### Calculated values: density of states near the Fermi level and surface energy of films that contain platinum

This table gives calculated density of states near the Fermi level and surface energy for 8 films that contain platinum. The calculations used PBE and were run in Quantum ESPRESSO.

\begin{tabular}{lrrrr}
\hline
crystal & crystal structure & film & DOS within 0.2 eV of the Fermi level (states/eV per atom) & surface energy (J/m²) \\
\hline
PtIrO4(010) & Cmmm & 9.7 Å & 0.60 & 1.18 \\
La2AlPtSi2(100) & Imm2 & 4.3 Å & 0.89 & 1.15 \\
TiPtSi2(010) & Pmc2\_1 & 18.7 Å & 0.55 & 1.29 \\
CoPtO2(11-20) & R-3m & 5.7 Å & 0.61 & 1.57 \\
ZrPtSi2(010) & Pmn2\_1 & 11.6 Å & 0.41 & 1.72 \\
BaPtSb(11-20) & P-6m2 & 6.9 Å & 1.02 & 0.72 \\
Al2PtRh(110) & P4/mmm & 11.0 Å & 0.37 & 1.19 \\
Fe2Ni9Pt(0001) & P-3m1 & 18.6 Å & 1.14 & 2.12 \\
\hline
\end{tabular}

Within this set, the surface energy does not follow the density of states near the Fermi level in any recognizable way. The highest surface energy belongs to Fe2Ni9Pt(0001) (2.12 J/m²), the lowest to BaPtSb(11-20) (0.72 J/m²).